## A table of energy above the bulk and work function for sheets that contain tellurium

In the following table, 19 sheets that contain tellurium are compared by their energy above the bulk and work function, each value calculated with rVV10 in the unnamed plane-wave code.

| crystal | form | energy above the bulk (J/m²) | work function (eV) |
|---|---|---|---|
| Hf2Te3S | 3 layers | 0.342 | 4.918 |
| HfSnTe2Se2 | single layer | 0.354 | 5.632 |
| Hf3TiTe8 | single layer | 0.380 | 4.954 |
| Zr3TiTe8 | single layer | 0.387 | 5.025 |
| Si2Te | single layer | 0.428 | 4.101 |
| TaSnTe4 | single layer | 0.431 | 5.197 |
| Zr2Te3Se | 2 layers | 0.434 | 5.088 |
| MnFeP2Te6 | single layer | 0.441 | 4.670 |
| MnGeTe3 | single layer | 0.443 | 4.651 |
| Zr2TiTe6 | single layer | 0.450 | 4.997 |
| Ge2Te3 | 4 layers | 0.455 | 5.206 |
| Ti2Te2C | 3 layers | 0.474 | 4.673 |
| Zr2TiWTe8 | single layer | 0.481 | 4.816 |
| NbWTe4 | 3 layers | 0.487 | 5.098 |
| ReWTeS3 | 2 layers | 0.487 | 4.059 |
| SiSnTe | single layer | 0.543 | 5.119 |
| Ta5Te2 | 2 layers | 0.587 | 4.031 |
| VNi3Te8 | single layer | 0.596 | 4.774 |
| CrTe2 | 2 layers | 0.617 | 5.270 |

The work function spans from 4.031 eV for Ta5Te2 up to 5.632 eV for HfSnTe2Se2. Comparing work function with energy above the bulk across the table reveals no clear pattern. Ge2Te3 and CrTe2 have nearly the same work function, 5.206 eV and 5.270 eV, but clearly different energy above the bulk, 0.455 J/m² and 0.617 J/m².